# The substitution energy, distance to the site's neighbours and change in volume per atom of tin-doped crystals

The table lists the substitution energy, distance to the site's neighbours and change in volume per atom of 6 tin-doped crystals. All values were calculated with PET-OMat-S in UPET 0.3.1.

| crystal | crystal structure | defect | substitution energy (eV) | mean distance to neighbours (Å) | change in volume (%) |
|---|---|---|---|---|---|
| Si4GeC3 | P-43m | Sn-doped, cell of 32 atoms | 1.581 | 2.27 | 2.590 |
| Al4SbAs3 | P-43m | Sn-doped, cell of 32 atoms | 1.313 | 2.60 | 0.448 |
| LiFeAs | P4/nmm | Sn-doped, cell of 24 atoms | 1.276 | 2.60 | 2.319 |
| K2GeAs2 | Ibam | Sn-doped, cell of 30 atoms | 1.034 | 2.71 | 1.940 |
| ScZnInO4 | R3m | Sn-doped, cell of 28 atoms | 0.573 | 2.18 | 0.500 |
| Ga7Sb6As | R3m | Sn-doped, cell of 42 atoms | 0.556 | 2.64 | -0.044 |

A larger change in volume per atom usually means a higher substitution energy in this table. The link is a tendency, not an exact one. An exception appears with Sn-doped K2GeAs2 and Sn-doped Al4SbAs3. Of the two, Sn-doped K2GeAs2 has the larger change in volume per atom: 1.940 % versus 0.448 %. Its substitution energy, however, is lower: 1.034 eV versus 1.313 eV. The substitution energy is highest for Sn-doped Si4GeC3 (1.581 eV). It is lowest for Sn-doped Ga7Sb6As (0.556 eV). The defect energies use the pure elements as the source and sink of atoms. The defects themselves are neutral.